The table below lists electron affinity, band gap and surface energy for 11 films that contain hydrogen. All values were calculated at the r2SCAN level with VASP.

| crystal | crystal structure | film | electron affinity (eV) | band gap (eV) | surface energy (J/m²) |
|---|---|---|---|---|---|
| KHF2(100) | I4/mcm | 5.5 Å | 0.96 | 7.93 | 0.28 |
| H4NF(10-10) | P6_3mc | 11.3 Å | 0.68 | 6.41 | 0.20 |
| Li2HCl(11-20) | R-3m | 15.0 Å | 1.42 | 4.32 | 0.30 |
| Cs3HF2(001) | Immm | 6.4 Å | 0.32 | 3.35 | 0.33 |
| BaH2(100) | Pnma | 13.3 Å | 1.71 | 3.25 | 0.43 |
| Ca3H2I4(100) | I4/mmm | 13.4 Å | 3.36 | 3.00 | 0.17 |
| Cs2PtH3F3(110) | Fmm2 | 12.4 Å | 2.84 | 2.90 | 0.17 |
| KH2N(100) | P4_2/ncm | 9.9 Å | 1.29 | 2.55 | 0.14 |
| NaLiSiH6(110) | F-43m | 10.0 Å | 2.62 | 2.41 | 0.42 |
| YH2Cl(11-20) | P6/mmm | 15.2 Å | 3.39 | 1.40 | 0.57 |
| SrGaSiH(11-20) | P3m1 | 4.2 Å | 3.11 | 0.81 | 0.86 |

Of the crystals listed, YH2Cl(11-20) has the largest electron affinity, at 3.39 eV, and Cs3HF2(001) the smallest, at 0.32 eV. Crystals with a larger electron affinity tend to have a smaller band gap, though not in every case. The tendency does not hold for Ca3H2I4(100) compared with NaLiSiH6(110). With a larger electron affinity (3.36 eV, against 2.62 eV for NaLiSiH6(110)), Ca3H2I4(100) has a larger band gap, 3.00 eV against 2.41 eV. A further exception is KHF2(100). Its electron affinity is larger than that of Cs3HF2(001) (0.96 eV against 0.32 eV), yet its band gap is larger (7.93 eV against 3.35 eV). Splitting the table by whether the crystals contain fluorine gives mean electron affinities of 1.20 eV for those 4 crystals and 2.41 eV for the others.